# Results for point defects in crystals that contain tantalum: defect formation energy and gap between filled and empty levels

We calculated the defect formation energy and gap between filled and empty levels of 10 point defects in crystals that contain tantalum with r2SCAN, using GPAW 26.7.0, and the results are given below.

```
crystal    crystal structure                                      defect  defect formation energy (eV)  gap between filled and empty levels (eV)
Ta2O5                   Cmmm           Ti interstitial, cell of 29 atoms                          0.58                                       0.6
LuYTa2O8                  C2            H interstitial, cell of 25 atoms                          2.25                                       0.5
YScTa2O8                  P2  Ta vacancy (site 1 of 2), cell of 23 atoms                         18.56                                       0.1
K3TaNb2O9               Amm2   O vacancy (site 4 of 5), cell of 29 atoms                          6.04                                       0.0
TaAs2                   C2/m  As vacancy (5-fold site), cell of 35 atoms                          3.05                                       0.0
Y2TaNbO8                  C2   O vacancy (site 4 of 4), cell of 23 atoms                          6.68                                       1.1
TaNb3P4                   C2   P vacancy (site 3 of 3), cell of 31 atoms                          4.49                                       0.0
YTaSi2O8                 I-4   O vacancy (site 1 of 2), cell of 23 atoms                          5.95                                       1.5
YTaO4                   P2/c                 Y vacancy, cell of 23 atoms                         15.56                                       0.7
TaNbP2                    Cm  Ta vacancy (site 3 of 3), cell of 35 atoms                          4.52                                       0.0
```

The lowest defect formation energy in the table belonged to the Ti interstitial in Ta2O5 (0.58 eV), the highest to the Ta vacancy in YScTa2O8 (18.56 eV). We saw no clear link between the defect formation energy and the gap between filled and empty levels of these crystals.

Energies were computed for neutral defects, with the pure elements as the reference for exchanged atoms.